### Bismuth-doped crystals: distance to the site's neighbours and change in volume per atom

The table below gives distance to the site's neighbours and change in volume per atom for 8 bismuth-doped crystals, all calculated with PBEsol using GPAW 26.7.0.

```
crystal   crystal structure                                                                defect  mean distance to neighbours (Å)  change in volume (%)
SiGe3O8                Cmmm                                            Bi-doped, cell of 24 atoms                            2.129                  7.43
Ge3N4                P6_3/m                                            Bi-doped, cell of 28 atoms                            2.146                  3.22
SiGe                 P6_3mc                                            Bi-doped, cell of 32 atoms                            2.657                  2.06
SiGe3                    Cm                                            Bi-doped, cell of 36 atoms                            2.695                  2.15
SiGe5                C222_1                                            Bi-doped, cell of 24 atoms                            2.708                  4.79
TaCu3S4               P-43m                                            Bi-doped, cell of 32 atoms                            2.709                  1.59
CdSnAs2               I-42d                                            Bi-doped, cell of 32 atoms                            2.769                  1.23
Pb3TeSe2              P-3m1  Bi-doped, −1.5% biaxial strain in the (0001) plane, cell of 24 atoms                            3.152                 -0.10
```

Of all entries, Bi-doped Pb3TeSe2 has the largest distance to the site's neighbours, at 3.152 Å, and Bi-doped SiGe3O8 has the smallest, at 2.129 Å. Crystals with a larger change in volume per atom mostly have a smaller distance to the site's neighbours, though not in every case. One case against the trend: for Bi-doped SiGe5 the change in volume per atom is 4.79 % and the distance to the site's neighbours is 2.708 Å, for Bi-doped SiGe the change in volume per atom is 2.06 % and the distance to the site's neighbours is 2.657 Å. The larger change in volume per atom here comes with the larger distance to the site's neighbours. The 5 crystals that contain germanium have a mean distance to the site's neighbours of 2.467 Å. The others average 2.877 Å.